Results for crystals of the Cu3Au type: density and lattice parameter a

This table holds calculated density and lattice parameter a for 9 crystals of the Cu3Au type. The calculations were done in VASP 6.6.1 at the PBE level. The mean atomic mass is given by the formula of each crystal and was not computed.

```
crystal  density (g/cm³)  a (Å)  mean atomic mass (u)
BP3                  3.4  3.702                  25.9
P3N                  3.5  3.693                  26.7
NaZr3                5.3  4.532                  74.2
NiH3                 5.4  2.670                  15.4
Y3N                  5.4  4.424                  70.2
Al3Os                7.8  3.869                  67.8
NaMo3                7.8  4.040                  77.7
BiSe3                7.8  4.553                 111.5
Cu3Pd                9.6  3.722                  74.3
```

In most cases, the crystals with a larger lattice parameter a are also those with a higher mean atomic mass. One exception is NaZr3. Its lattice parameter a is larger than that of NaMo3 (4.532 Å against 4.040 Å), and still its mean atomic mass, at 74.2 u, is lower than that of NaMo3, at 77.7 u. We also find the tendency broken for Y3N relative to Cu3Pd. Even though the lattice parameter a of Y3N is larger (4.424 Å, against 3.722 Å for Cu3Pd), the computed mean atomic mass of Y3N, 70.2 u, is lower than the 74.3 u obtained for Cu3Pd. Although BP3 and Cu3Pd agree closely in lattice parameter a (3.702 Å, 3.722 Å), they differ clearly in mean atomic mass (25.9 u, 74.3 u).